Calculation of electron affinity and band gap for films with (001) faces

For 17 films with (001) faces, the electron affinity and band gap were calculated with Quantum ESPRESSO 7.5 at the PBE level. The results are given in the table. The geometries used were obtained from a preceding relaxation with PBEsol.

```
crystal           crystal structure                     film  electron affinity (eV)  band gap (eV)
LiCl(001)                 rock salt                   10.2 Å                   1.151            5.9
Sr4H7F(001)                       –   14 Å, F at the surface                   1.167            3.0
CsCl(001)                 rock salt                    3.5 Å                   1.228            4.4
MgO(001)                  rock salt                   12.6 Å                   1.522            3.7
NaClO3(001)                  P2_1/m                   18.7 Å                   1.671            5.1
ZrHfO4(001)                       –    7 Å, O at the surface                   2.073            3.7
Sr4H7Br(001)                      –  14 Å, Br at the surface                   2.625            3.3
LuN(001)                  rock salt                   11.7 Å                   3.068            0.2
ZrSiO4(001)                       –    8 Å, O at the surface                   3.210            4.2
PbS(001)                  rock salt                    8.9 Å                   3.423            0.9
Ge(001)                     diamond         10.0 Å, H-capped                   3.623            1.1
Si(001)                     diamond         13.6 Å, H-capped                   3.916            1.0
Zr3Si3Se4O8(001)                  –   8 Å, Se at the surface                   4.402            0.3
SiO2(001)                    rutile                    6.7 Å                   4.444            2.4
SnSO(001)                     P2_13                   11.5 Å                   5.172            1.1
Sn3Se2O4(001)                     –   8 Å, Se at the surface                   5.230            0.7
GeO2(001)                    rutile                    4.3 Å                   6.239            0.6
```

A larger electron affinity is, in most cases, accompanied by a smaller band gap. SnSO(001) goes against this: its electron affinity is larger than that of LuN(001) (5.172 eV against 3.068 eV), yet its band gap is larger (1.1 eV against 0.2 eV). The electron affinity of LiCl(001), 1.151 eV, is close to that of Sr4H7F(001), 1.167 eV. The band gap, however, is 5.9 eV for LiCl(001) and 3.0 eV for Sr4H7F(001). When the crystals are divided according to whether they contain chlorine, mean electron affinities of 1.350 eV (for the 3 that do) and 3.580 eV (for the others) are found.